I ran r2SCAN calculations in VASP for 9 crystals of space group I-42d, and the table gives their formation energy and band gap. The mean atomic mass is fixed by the formula of each crystal, so it is not an output of the calculations.

| crystal | formation energy (eV/atom) | mean atomic mass (u) | band gap (eV) |
|---|---|---|---|
| ZnSiP2 | -0.4024 | 38.85 | 1.6 |
| ZnSiSb2 | -0.0184 | 84.25 | 0.8 |
| InSn3 | 0.0856 | 117.74 | 0.0 |
| ZnSiBi2 | 0.1969 | 127.86 | 0.0 |
| CdSnBi2 | 0.0465 | 162.27 | 0.0 |
| SiSn3 | 0.2872 | 96.05 | 0.0 |
| CuBiS2 | -0.2389 | 84.16 | 0.2 |
| ZnSiAs2 | -0.2815 | 60.83 | 1.4 |
| TiSi3O8 | -3.0821 | 21.68 | 4.7 |

The mean atomic mass and the band gap tend to move in opposite directions in this set. ZnSiSb2 does not follow this: its mean atomic mass is higher than that of CuBiS2 (84.25 u against 84.16 u), yet its band gap is larger (0.8 eV against 0.2 eV).

Along ZnSiP2 1.6 eV, ZnSiAs2 1.4 eV, ZnSiSb2 0.8 eV, ZnSiBi2 0.0 eV, where one element moves down its group, the band gap falls step by step. For the crystals that contain tin, 3 in all, the mean band gap comes to 0.0 eV, against 1.4 eV for the remaining ones.